I calculated the mean nearest-neighbour distance and formation energy of 19 crystals of space group F-43m that contain gold with PET-OMat-S. The program used was UPET. The results are collected in the table. Not every crystal here has been made. Some exist only on paper. The calculations do not tell us which ones can be made.

```
crystal,mean nearest-neighbour distance (Å),formation energy (eV/atom)
AlNiCuAu,2.608,-0.234
Li2GaAu,2.701,-0.526
LiInCuAu,2.746,-0.294
Cu2AuSn,2.779,0.052
LiTlCuAu,2.797,-0.163
AgAu2Pd,2.821,-0.077
Li2AuSn,2.830,-0.548
CuAgAuSn,2.867,0.036
LiAgAuSn,2.885,-0.300
LiAu5,2.896,-0.168
LuInCuAu,2.918,-0.481
CaAu5,2.933,-0.434
Au5Sn,2.936,0.036
Li2AuBi,2.951,-0.427
LiCdAuSn,2.958,-0.259
LiAlAuPb,3.019,-0.035
YScGaAu,3.041,-0.695
AuHg2Bi,3.171,0.147
In2AuBi,3.242,0.045
```

Of all crystals in the table, AuHg2Bi has the highest formation energy, at 0.147 eV/atom. YScGaAu has the lowest formation energy, at -0.695 eV/atom. I could not find a clear trend between the formation energy and the mean nearest-neighbour distance in this table.